### Calculated values of density, Poisson's ratio and Debye temperature for crystals that contain gallium

We calculated the density, Poisson's ratio and Debye temperature of 11 crystals that contain gallium with r2SCAN+D4, using VASP, and collect the results in the table below.

```
crystal	density (g/cm³)	Poisson's ratio	elastic Debye temperature (K)
GaP (zinc blende)	4.175	0.24	455.8
GaAlAs2 (P3m1)	4.534	0.25	369.4
AlGaIn2As2P2 (Pmm2)	4.673	0.27	332.5
GaAlSb2 (P3m1)	4.893	0.26	279.2
AlGaIn2As4 (Pmm2)	5.149	0.27	301.3
GaAs (zinc blende)	5.349	0.24	347.7
GaSb (zinc blende)	5.581	0.25	258.6
Ga2AsN (P-4m2)	5.814	0.27	432.6
GaInCu2O4 (P2/m)	6.382	0.36	404.6
GaInAg2O4 (P2/m)	7.276	0.38	326.9
Ga2Au (antifluorite)	9.978	0.46	114.7
```

In general, the Poisson's ratio increases with the density, so that a higher density mostly goes along with a higher Poisson's ratio. This trend is not without exceptions. GaSb has a higher density than AlGaIn2As2P2 (5.581 g/cm³ against 4.673 g/cm³), yet its Poisson's ratio is lower (0.25 against 0.27).

A further exception concerns GaAs and GaAlAs2: GaAs has the higher density (5.349 g/cm³ against 4.534 g/cm³), yet its Poisson's ratio of 0.24 is lower than the 0.25 found for GaAlAs2. The 5 crystals that contain arsenic have a mean Poisson's ratio of 0.26, compared with 0.33 for the remaining crystals.